**Table of sulfur vacancies with their maximum shift of a host atom and gap between filled and empty levels**

I calculated the maximum shift of a host atom and gap between filled and empty levels for 19 sulfur vacancies with PBE, using GPAW 26.7.0, and put the results in the table below.

| crystal | crystal structure | defect | max. shift of a host atom (Å) | gap between filled and empty levels (eV) |
|---|---|---|---|---|
| Pb2SeS | R-3m | S vacancy, cell of 27 atoms | 0.0 | 0.398 |
| MoTeS | – | S vacancy, sheet, cell of 35 atoms | 0.1 | 0.461 |
| NbReWS6 | – | S vacancy (next to 2 Nb and 1 W), sheet, cell of 26 atoms | 0.1 | 1.037 |
| Li2Be2GeS | P4mm | S vacancy, cell of 23 atoms | 0.1 | 0.000 |
| WS2 | – | S vacancy, sheet, cell of 35 atoms | 0.1 | 1.295 |
| CdPb2SeS2 | P3m1 | S vacancy (next to 3 Cd and 3 Pb), cell of 23 atoms | 0.2 | 0.202 |
| GeSeS | – | S vacancy, sheet, cell of 35 atoms | 0.3 | 0.000 |
| Hf3TeS5 | – | S vacancy (site 4 of 5), sheet, cell of 26 atoms | 0.3 | 0.000 |
| ZrHf2Se3S3 | – | S vacancy (next to 2 Hf and 1 Zr), sheet, cell of 26 atoms | 0.4 | 0.000 |
| HfTeS | – | S vacancy, sheet, cell of 35 atoms | 0.5 | 0.000 |
| AgBiS2 | R-3m | S vacancy, cell of 27 atoms | 0.5 | 0.577 |
| ZnS | wurtzite | S vacancy, cell of 35 atoms | 0.6 | 2.182 |
| SnS2 | – | S vacancy, sheet, cell of 35 atoms | 0.6 | 0.705 |
| Cd2HgS3 | P3m1 | S vacancy (next to 4 Cd), −1% biaxial strain in the (0001) plane, cell of 23 atoms | 0.7 | 0.748 |
| AlGaS3 | C2/m | S vacancy (next to 3 Al and 1 Ga), cell of 29 atoms | 0.9 | 1.276 |
| Ga2TeS2 | I4_1md | S vacancy, cell of 29 atoms | 1.0 | 1.430 |
| Ga2NiS4 | – | S vacancy (4-fold site), sheet, cell of 27 atoms | 1.2 | 0.000 |
| Ge2TeS | Pm | S vacancy, +0.8% biaxial strain in the (001) plane, cell of 31 atoms | 1.6 | 0.278 |
| Zn5HgTeS5 | P3m1 | S vacancy (site 5 of 5), cell of 35 atoms | 2.2 | 0.000 |

For the 3 crystals that contain hafnium, the mean gap between filled and empty levels is 0.000 eV. For all the others it is 0.662 eV. As far as this table goes, the gap between filled and empty levels doesn't follow the maximum shift of a host atom in any consistent way.